This table contains calculated values of the distance to the site's neighbours and change in volume per atom for 17 point defects in crystals that contain aluminium. The calculations were made with PBEsol in VASP 6.6.1.

| crystal | crystal structure | defect | mean distance to neighbours (Å) | change in volume (%) |
|---|---|---|---|---|
| AlInBN3 | Cm | 5.56% Si | 2.50 | 7.92 |
| Al2SbAs | P-4m2 | 25% Hg | 2.73 | 2.59 |
| ScAlGa2O6 | R3 | In-doped, cell of 40 atoms | 2.14 | 2.18 |
| Al2Ga2InAs5 | R3m | 16.7% Sn | 2.66 | 2.16 |
| Al5Ga3N8 | P3m1 | 12.5% C | 2.01 | 2.14 |
| TiAl6Mo | C2/m | Cd-doped, cell of 24 atoms | 2.82 | 1.38 |
| Al3GaO6 | R3 | 8.33% Si | 1.83 | 1.10 |
| TiAl3 | I4/mmm | Hf-doped, cell of 36 atoms | 2.85 | 1.03 |
| AlGa2N3 | P3m1 | 16.7% Zn | 2.02 | 0.78 |
| GaAlN2 | P3m1 | C-doped, −2% biaxial strain in the (0001) plane, cell of 36 atoms | 1.93 | 0.71 |
| AlGaIn2As4 | I-4 | Si-doped, cell of 32 atoms | 2.41 | 0.47 |
| Al2Ga3As2P3 | Cm | Ge-doped, cell of 30 atoms | 2.43 | 0.34 |
| HfAl2 | P6_3/mmc | Zr-doped, cell of 36 atoms | 3.11 | 0.21 |
| TiAl2Co2 | I4mm | 10% Ge | 2.43 | 0.09 |
| Al3NiPtRh | P4mm | 8.33% Fe | 2.70 | -0.29 |
| Ti2AlN | P6_3/mmc | 25% Ga | 2.86 | -0.39 |
| Al3GaSb4 | R3m | 16.7% Zn | 2.63 | -0.91 |

No clear relation between the distance to the site's neighbours and the change in volume per atom is seen in this table.